Properties of point defects in crystals that contain hafnium: change in volume per atom, distance to the site's neighbours and density of states near the Fermi level

The table below lists the change in volume per atom, distance to the site's neighbours and density of states near the Fermi level of 18 point defects in crystals that contain hafnium, calculated with LDA in Quantum ESPRESSO.

| crystal | crystal structure | defect | change in volume (%) | mean distance to neighbours (Å) | DOS within 0.4 eV of the Fermi level (states/eV per atom) |
|---|---|---|---|---|---|
| Hf | Cmcm | 12.5% Zr, +0.75% biaxial strain in the (10-10) plane | 0.21 | 3.1185 | 0.9 |
| ZrHfAl | Ima2 | 12.5% W | -2.04 | 3.1457 | 0.9 |
| Hf4Ni7Ge6 | Im-3m | 14.3% Pd | 2.20 | 2.5079 | 0.7 |
| Hf2VN3 | P-3m1 | 25% Zr | 0.45 | 2.2379 | 0.5 |
| Hf2InC | P6_3/mmc | 25% B | 1.67 | 2.2850 | 0.4 |
| ZrHfTiN3 | P3m1 | 5.56% F | 1.03 | 2.3868 | 0.4 |
| ZrHf5N6 | P-6m2 | 16.7% B | 3.20 | 2.3048 | 0.3 |
| ZrHf2Ti2N5 | I4/mmm | 20% O | -0.21 | 2.2184 | 0.3 |
| HfWN | P31m | 16.7% C | 0.52 | 2.1538 | 0.3 |
| HfTaC2 | R-3m | 25% N | -1.31 | 2.2409 | 0.3 |
| HfNbCN | R3m | 25% O | 0.74 | 2.3316 | 0.3 |
| HfN | rock salt | Ti-doped, cell of 32 atoms | -0.88 | 2.2018 | 0.3 |
| Hf4Nb2CN5 | P-3m1 | 20% O | 0.14 | 2.2589 | 0.3 |
| HfWS4 | P-6m2 | 25% P | -2.24 | 2.6923 | 0.3 |
| Hf4C3N | Pm-3m | Se-doped, cell of 32 atoms | 3.55 | 2.4714 | 0.2 |
| Hf2TiC3 | Immm | 16.7% N | -1.02 | 2.2359 | 0.2 |
| HfTiC2 | R-3m | Ta-doped, cell of 28 atoms | 0.65 | 2.1907 | 0.2 |
| HfC | rock salt | N-doped, cell of 32 atoms | -0.39 | 2.2881 | 0.1 |

A trend linking the change in volume per atom to the distance to the site's neighbours cannot be discerned among these values.